Films with (001) faces that contain oxygen: band gap, ionisation energy and electron affinity

Calculations with PBEsol in CP2K 2026.2 were carried out for 10 films with (001) faces that contain oxygen. The table lists the resulting band gap, ionisation energy and electron affinity. Structural relaxation had been done separately, with PBE.

| crystal | crystal structure | film | band gap (eV) | ionisation energy (eV) | electron affinity (eV) |
|---|---|---|---|---|---|
| Ba2HfO4(001) | I4/mmm | 6.8 Å | 2.7 | 3.646 | 0.9 |
| RbBiO2(001) | C2/c | 7.6 Å | 1.9 | 4.389 | 2.4 |
| MgTi2O5(001) | Cmcm | 10.1 Å | 2.1 | 6.276 | 4.1 |
| LuTaO4(001) | P2/c | 7.9 Å | 3.1 | 6.327 | 3.2 |
| ScAlO3(001) | C2/m | 17.3 Å | 3.3 | 6.476 | 3.1 |
| ZrHfO4(001) | P2_1/c | 5.4 Å | 3.5 | 6.867 | 3.3 |
| SrMoO4(001) | I4_1/a | 6.1 Å | 3.8 | 7.101 | 3.3 |
| TiO2(001) | C2/m | 12.7 Å | 2.5 | 7.104 | 4.7 |
| CdSnO3(001) | C2/m | 14.4 Å | 0.8 | 7.257 | 6.5 |
| HfO2(001) | Pbca | 15.3 Å | 3.7 | 7.261 | 3.5 |

- The ionisation energy was highest for HfO2(001) (7.261 eV) and lowest for Ba2HfO4(001) (3.646 eV).
- Crystals with a larger electron affinity generally had a higher ionisation energy as well.
- The trend did not hold for MgTi2O5(001) compared with ZrHfO4(001). Although MgTi2O5(001) had the larger electron affinity (4.1 eV versus 3.3 eV), its ionisation energy (6.276 eV) was lower than that of ZrHfO4(001) (6.867 eV).
- Another departure from the tendency was recorded for TiO2(001) against HfO2(001). Although TiO2(001) had the larger electron affinity of the two (4.7 eV versus 3.5 eV), its ionisation energy was lower than that of HfO2(001) (7.104 eV versus 7.261 eV).